Electron–phonon coupling constant, electron mean free path at 300 K and volume per atom across crystals of three elements

The table below covers 11 crystals of three elements and gives the electron–phonon coupling constant, electron mean free path at 300 K and volume per atom of each. PBEsol calculations in the unnamed code supply every value.

| crystal | structure | electron–phonon coupling λ | electron mean free path at 300 K (nm) | volume per atom (Å³) |
|---|---|---|---|---|
| Y3ZrN4 | Cmmm | 0.3 | 12.92 | 13.510 |
| TaCo2Rh | P4/mmm | 0.2 | 10.40 | 12.510 |
| HfTaMo4 | Cmmm | 0.2 | 17.29 | 16.387 |
| Hf3TiN4 | Pmmm | 0.8 | 4.40 | 10.955 |
| Ti2VC3 | I4/mmm | 0.6 | 4.57 | 9.477 |
| ZrHfC2 | R-3m | 0.2 | 22.55 | 12.471 |
| Ti2CO | R-3m | 0.4 | 6.58 | 9.774 |
| CoMoSi4 | P4/mmm | 0.4 | 5.89 | 12.459 |
| Ti2AlC | R-3m | 0.2 | 11.99 | 13.688 |
| Zr3TaC4 | Pm-3m | 0.4 | 8.61 | 12.191 |
| InNi6Sn | P-6m2 | 0.1 | 14.84 | 12.443 |

The table's longest electron mean free path at 300 K belongs to ZrHfC2 (22.55 nm), its shortest to Hf3TiN4 (4.40 nm). As a rule, though not without exceptions, the electron mean free path at 300 K is shorter where the electron–phonon coupling constant is larger. Y3ZrN4 breaks the pattern relative to TaCo2Rh. Its electron–phonon coupling constant is larger (0.3 against 0.2), while its electron mean free path at 300 K is longer (12.92 nm against 10.40 nm).